### Computed elastic constant C11, density, band gap and volume per atom for a set of crystals of three elements

Each row gives the calculated elastic constant C11, density, band gap and volume per atom for one of 8 crystals of three elements. The calculations used WC, run in SIESTA.

| crystal | structure | C11 (GPa) | density (g/cm³) | band gap (eV) | volume per atom (Å³) |
|---|---|---|---|---|---|
| In4Sb3P | P-4m2 | 82 | 5.463 | 0.000 | 32.51 |
| TlCuS2 | P-4m2 | 101 | 6.182 | 0.000 | 22.30 |
| CsLi3S2 | P-3m1 | 17 | 1.927 | 2.593 | 31.29 |
| Y2AuO4 | I4/mmm | 364 | 7.761 | 0.000 | 13.41 |
| Cd3PbTe4 | P-43m | 49 | 5.938 | 0.462 | 36.87 |
| BaTiO3 | cubic perovskite | 309 | 6.136 | 1.732 | 12.62 |
| CuAuI2 | P3m1 | 49 | 7.014 | 0.508 | 30.44 |
| Ba3AgN | P6_3/mmc | 32 | 5.578 | 0.000 | 31.78 |

Where the density is higher, the elastic constant C11 is mostly higher too. Compare CuAuI2 and BaTiO3. The density is higher for CuAuI2 (7.014 g/cm³) than for BaTiO3 (6.136 g/cm³), while the elastic constant C11 is lower for CuAuI2 (49 GPa) than for BaTiO3 (309 GPa). At the two ends of the range in elastic constant C11 stand Y2AuO4, with 364 GPa, and CsLi3S2, with 17 GPa.